The table below lists substitution energy and distance to the site's neighbours for 7 point defects in crystals that contain oxygen. All values were calculated at the MACE-MPA-0 level with MACE 0.3.16.

| crystal | crystal structure | defect | substitution energy (eV) | mean distance to neighbours (Å) |
|---|---|---|---|---|
| SiGeSn2O8 | C2/m | In-doped, cell of 36 atoms | 1.1 | 2.13 |
| GdTaO4 | C2/c | N-doped, cell of 24 atoms | 4.7 | 1.87 |
| Ba2HfTiO6 | Fm-3m | K-doped, cell of 40 atoms | 3.3 | 2.93 |
| Zr2HfTiO8 | Pm | Cl-doped, cell of 24 atoms | 2.4 | 2.57 |
| TiZnCl2O2 | – | S-doped, sheet, cell of 24 atoms | 1.9 | 2.30 |
| RhIr3O8 | Cmmm | Cl-doped, cell of 24 atoms | 2.4 | 2.21 |
| ZrHfSi2O8 | I-4 | Ge-doped, cell of 24 atoms | 3.2 | 1.78 |

No clear dependence of the substitution energy on the distance to the site's neighbours can be read from the table. The mean distance to the site's neighbours is 2.60 Å over the 3 crystals that contain titanium and 2.00 Å over all other entries. Only neutral defects are considered. Atoms are exchanged with the pure elements.